**Computed minimum optical phonon frequency, lattice parameter a, band gap and maximum zone-centre phonon frequency without LO shift of crystals with the cubic perovskite structure that contain oxygen**

We ran LDA calculations in SIESTA 5.4.2 on 11 crystals with the cubic perovskite structure that contain oxygen, and the table shows the resulting minimum optical phonon frequency, lattice parameter a, band gap and maximum zone-centre phonon frequency without LO shift.

| crystal | min. optical phonon at Γ (cm⁻¹) | a (Å) | band gap (eV) | max. phonon at Γ, no LO shift (cm⁻¹) |
|---|---|---|---|---|
| LiNbO3 | -234.60 | 3.91 | 1.56 | 598 |
| SrTiO3 | 66.19 | 3.86 | 1.81 | 565 |
| BaRuO3 | 152.68 | 3.95 | 0.00 | 571 |
| TaAgO3 | 67.49 | 3.92 | 1.66 | 598 |
| BaNbO3 | 140.82 | 4.05 | 0.00 | 578 |
| NaTaO3 | -49.04 | 3.91 | 2.15 | 622 |
| SrSiO3 | 258.97 | 3.63 | 3.10 | 655 |
| SrNbO3 | 102.22 | 3.99 | 0.00 | 662 |
| SiPbO3 | 158.42 | 3.69 | 1.69 | 581 |
| AgNbO3 | -148.72 | 3.93 | 1.31 | 548 |
| BaSiO3 | 196.75 | 3.76 | 1.71 | 525 |

Averaged over the 3 crystals that contain silicon, the band gap is 2.17 eV, compared with 1.06 eV for the rest. There is a general tendency for the band gap to be smaller in crystals whose lattice parameter a is larger, with some exceptions. One exception to this is NaTaO3, which has a larger lattice parameter a than SiPbO3 (3.91 Å against 3.69 Å), yet its band gap of 2.15 eV is larger than the 1.69 eV of SiPbO3.

It is worth remembering that LDA usually gives band gaps smaller than those found in measurements. Any row of the table that contains a negative frequency marks an imaginary mode, and a structure with such a mode is not stable in the arrangement shown.